For 13 crystals of space group I4/mcm, the densities of states near the Fermi level were calculated with PBE using FLEUR MaX-R8.1, and the table gives the results. Structures come from a prior relaxation with PBEsol. The mean atomic mass comes from the chemical formula, not from the calculations.

| crystal | mean atomic mass (u) | DOS within 0.2 eV of the Fermi level (states/eV per atom) |
|---|---|---|
| Pd2B | 75 | 0.389 |
| Ta2B | 124 | 0.470 |
| CoSn2 | 99 | 0.492 |
| MnSn2 | 97 | 0.521 |
| Ta2Si | 130 | 0.555 |
| Ni2B | 43 | 0.606 |
| TiSn2 | 95 | 0.783 |
| Fe2B | 41 | 0.783 |
| Ta2Co | 140 | 0.825 |
| Hf2Ni | 139 | 0.959 |
| Ta2Ni | 140 | 0.969 |
| Zr2Ni | 80 | 1.021 |
| CoMo2 | 84 | 1.050 |

Across the table, the density of states near the Fermi level says little about the mean atomic mass. CoMo2 has the highest density of states near the Fermi level, 1.050 states/eV per atom, while Pd2B has the lowest, 0.389 states/eV per atom.